The following values of minimum direct gap and density for 11 crystals that contain zirconium are calculated, not measured. The calculations used HSE06+D3 as implemented in VASP.

```
crystal,structure,minimum direct gap (eV),density (g/cm³)
ZrCu2Cl6,R-3,3.180,3.257
ZrS3,P2_1/m,2.038,3.687
ZrS2,CdI2 type,2.573,3.708
Zr3SeS5,R3,2.132,3.992
Zr2Sn2SeS7,P3m1,2.027,4.219
Zr2PtS6,P-31m,2.264,4.733
ZrSe2,R-3m,1.851,5.163
ZrHf4S10,C2/m,1.930,5.455
ZrSn3Se8,P2/m,1.286,5.607
ZrSn3Se8,P-3m1,1.016,5.625
Zr3HfSe12,Cm,1.391,6.029
```

Of the crystals listed, Zr3HfSe12 has the highest density (6.029 g/cm³) and ZrCu2Cl6 the lowest (3.257 g/cm³). The density and the minimum direct gap tend to move in opposite directions across the table. Compare Zr2PtS6 and ZrS3: the minimum direct gap is larger for Zr2PtS6 (2.264 eV as opposed to 2.038 eV), yet the density of Zr2PtS6 is higher, at 4.733 g/cm³ against 3.687 g/cm³.